### Minimum direct gap, minimum optical phonon frequency, maximum zone-centre phonon frequency without LO shift and mean nearest-neighbour distance of crystals of three elements

I run optPBE-vdW calculations in VASP 6.6.1 for 7 crystals of three elements, and the table shows the resulting minimum direct gap, minimum optical phonon frequency, maximum zone-centre phonon frequency without LO shift and mean nearest-neighbour distance.

| crystal | structure | minimum direct gap (eV) | min. optical phonon at Γ (cm⁻¹) | max. phonon at Γ, no LO shift (cm⁻¹) | mean nearest-neighbour distance (Å) |
|---|---|---|---|---|---|
| GeBi2Te4 | R-3m | 0.7 | 20 | 143 | 3.080 |
| CsBaBr3 | Pnma | 4.3 | 16 | 144 | 3.307 |
| ZnBeTe2 | P3m1 | 1.7 | 51 | 438 | 2.529 |
| SiSbTe3 | R-3 | 0.5 | 36 | 472 | 2.633 |
| SrSiO3 | cubic perovskite | 3.2 | 242 | 595 | 2.004 |
| Mg2TaN3 | C2/m | 1.5 | 29 | 699 | 2.146 |
| NbAlO4 | P2_12_12 | 2.6 | 124 | 803 | 1.934 |

As a rule, though not a strict one, a crystal with a larger mean nearest-neighbour distance has a lower maximum zone-centre phonon frequency without LO shift. CsBaBr3 and GeBi2Te4 go against this: CsBaBr3 has the larger mean nearest-neighbour distance (3.307 Å against 3.080 Å), yet its maximum zone-centre phonon frequency without LO shift is higher, 144 cm⁻¹ against 143 cm⁻¹. The mean nearest-neighbour distance ranges from 1.934 Å for NbAlO4 up to 3.307 Å for CsBaBr3.